Calculated surface energy and mean nearest-neighbour distance of films with (010) faces

The surface energy and mean nearest-neighbour distance of 6 films with (010) faces appear in the table that follows. They come from calculations with MACE-MPA-0, carried out in MACE 0.3.16.

```
crystal         crystal structure    film  surface energy (J/m²)  mean nearest-neighbour distance (Å)
Li2NbSbO6(010)               Amm2   6.6 Å                   0.14                                 1.92
HfNbO4(010)                  Pmmn   7.2 Å                   0.76                                 2.00
SrTaNO2(010)               Pmc2_1  17.2 Å                   1.40                                 2.06
FeNi(010)                  P4/mmm   3.6 Å                   2.14                                 2.40
TiTaAl3Co(010)               Amm2   3.8 Å                   1.65                                 2.51
TaMo5(010)                   Cmmm  20.2 Å                   2.93                                 2.73
```

Crystals with a higher surface energy tend, on the whole, to have a larger mean nearest-neighbour distance as well. This does not hold for every pair. Although the surface energy of FeNi(010) (2.14 J/m²) is higher than that of TiTaAl3Co(010) (1.65 J/m²), the mean nearest-neighbour distance of FeNi(010) is smaller: 2.40 Å against 2.51 Å. At one end of the range of mean nearest-neighbour distances stands TaMo5(010), with 2.73 Å. At the other end is Li2NbSbO6(010), with 1.92 Å.